Calculated with PBE in VASP, the densities of states near the Fermi level of 11 crystals that contain potassium are collected in the table below. No calculation enters the mean atomic mass, which the formula alone fixes.

```
crystal           structure  mean atomic mass (u)  DOS within 0.2 eV of the Fermi level (states/eV per atom)
KLaRu2Se6            P4/mmm                  85.4                                                       1.00
KNaCo4Se4              C2/m                  61.4                                                       0.79
KLaRu2S6             P4/mmm                  57.3                                                       0.80
K2TaNbS6             P4/mmm                  54.4                                                       0.34
KHf2AlO6              Fm-3m                  51.9                                                       0.48
KLaRu2O6             P4/mmm                  47.6                                                       0.70
K2IrMoO6             P4/mmm                  46.2                                                       0.40
K2OsMoO6             P4/mmm                  46.0                                                       0.29
KCuCl3     cubic perovskite                  41.8                                                       0.32
KYNb2O6              P4/mmm                  41.0                                                       0.31
K2RuMoO6             P4/mmm                  37.1                                                       0.35
```

In most pairs, the crystal with the higher density of states near the Fermi level also has the higher mean atomic mass. Compare K2RuMoO6 with K2OsMoO6: the density of states near the Fermi level is 0.35 states/eV per atom against 0.29 states/eV per atom, while the mean atomic mass is 37.1 u against 46.0 u, so K2RuMoO6 has the lower mean atomic mass despite the higher density of states near the Fermi level. The 3 crystals that contain lanthanum have a mean density of states near the Fermi level of 0.83 states/eV per atom, the others one of 0.41 states/eV per atom.